Here we look at 10 crystals of three elements. Their minimum direct gaps were calculated with PBEsol+U, using SIESTA, and are given in the table. We did not relax the structures in this step. They had already been relaxed with PBE. The mean atomic mass in the table is not a calculated result, since it follows directly from the formula.

| crystal | structure | mean atomic mass (u) | minimum direct gap (eV) |
|---|---|---|---|
| GeSnO4 | I4_1md | 43 | 0.485 |
| KCoO2 | I-42d | 33 | 1.153 |
| TiGeO4 | I4_1md | 31 | 1.560 |
| Rb3AgO2 | R-3c | 66 | 1.644 |
| Rb3CuO2 | R-3c | 59 | 1.672 |
| FeHO2 | Pnma | 22 | 1.917 |
| HfTi3O8 | P2/m | 38 | 2.203 |
| SiGeO4 | I4_1md | 27 | 2.353 |
| HfTiO4 | P-4m2 | 48 | 2.679 |
| La3ScO6 | Amm2 | 56 | 3.733 |

For these crystals, the mean atomic mass does not follow the minimum direct gap in any obvious way. Of all the crystals in the table, La3ScO6 has the largest minimum direct gap (3.733 eV) and GeSnO4 the smallest (0.485 eV).